### Selected point defects in crystals that contain silicon: calculated maximum gap near the Fermi level and maximum atomic spin moment

The 7 point defects in crystals that contain silicon below are listed with their maximum gap near the Fermi level and maximum atomic spin moment, computed by PBEsol in Quantum ESPRESSO. The geometries were taken from a prior relaxation with PBE.

| crystal | crystal structure | defect | max. gap near the Fermi level (eV) | max. spin moment of an atom (μB) |
|---|---|---|---|---|
| HfSiO4 | I-4m2 | Al-doped, +1% biaxial strain in the (001) plane, cell of 24 atoms | 4.65 | 0.1 |
| Si2GeO6 | C2 | Sb-doped, cell of 36 atoms | 2.18 | 0.2 |
| SiO2 | I-42d | Ag-doped, cell of 24 atoms | 4.17 | 0.7 |
| Si3Ge3N8 | R3 | C-doped, cell of 28 atoms | 1.20 | 0.4 |
| SiGeO4 | C222_1 | 6.25% N | 2.67 | 0.5 |
| Si3N4 | P31c | Sb-doped, cell of 28 atoms | 1.52 | 0.1 |
| Y2Si2O7 | C2/m | 25% Ga | 4.50 | 0.2 |

Of the crystals listed, Al-doped HfSiO4 has the largest maximum gap near the Fermi level (4.65 eV) and C-doped Si3Ge3N8 the smallest (1.20 eV). No trend linking maximum gap near the Fermi level to maximum atomic spin moment is evident in the data. The 3 crystals that contain germanium have a mean maximum gap near the Fermi level of 2.02 eV, the remaining ones 3.71 eV.